# Crystals of space group I4/mcm that contain tellurium and their calculated band gap and lattice parameter a

The table lists the band gap and lattice parameter a of 15 crystals of space group I4/mcm that contain tellurium, as calculated with PBEsol in the unnamed code.

```json
[
  {"crystal": "KAlTe2", "band gap (eV)": 1.63, "a (Å)": 8.50},
  {"crystal": "KLuTe2", "band gap (eV)": 1.51, "a (Å)": 8.53},
  {"crystal": "RbInTe2", "band gap (eV)": 1.03, "a (Å)": 8.76},
  {"crystal": "ScTlTe2", "band gap (eV)": 0.93, "a (Å)": 8.34},
  {"crystal": "KInTe2", "band gap (eV)": 0.92, "a (Å)": 8.55},
  {"crystal": "InTlTe2", "band gap (eV)": 0.16, "a (Å)": 8.40},
  {"crystal": "InTe", "band gap (eV)": 0.00, "a (Å)": 8.33},
  {"crystal": "GaTe", "band gap (eV)": 0.00, "a (Å)": 7.98},
  {"crystal": "AlInTe2", "band gap (eV)": 0.00, "a (Å)": 8.32},
  {"crystal": "TlBiTe2", "band gap (eV)": 0.00, "a (Å)": 8.32},
  {"crystal": "LuInTe2", "band gap (eV)": 0.00, "a (Å)": 8.12},
  {"crystal": "LuAgTe2", "band gap (eV)": 0.00, "a (Å)": 7.04},
  {"crystal": "GaAuTe2", "band gap (eV)": 0.00, "a (Å)": 7.29},
  {"crystal": "GaAgTe2", "band gap (eV)": 0.00, "a (Å)": 7.79},
  {"crystal": "GaInTe2", "band gap (eV)": 0.00, "a (Å)": 8.26}
]
```

Where the lattice parameter a is larger, the band gap is, as a rule, larger too. This tendency is not followed by RbInTe2 and KAlTe2. Although RbInTe2 has the larger lattice parameter a (8.76 Å against 8.50 Å), its band gap is smaller (1.03 eV against 1.63 eV).

Measured band gaps are usually larger than those calculated with PBEsol.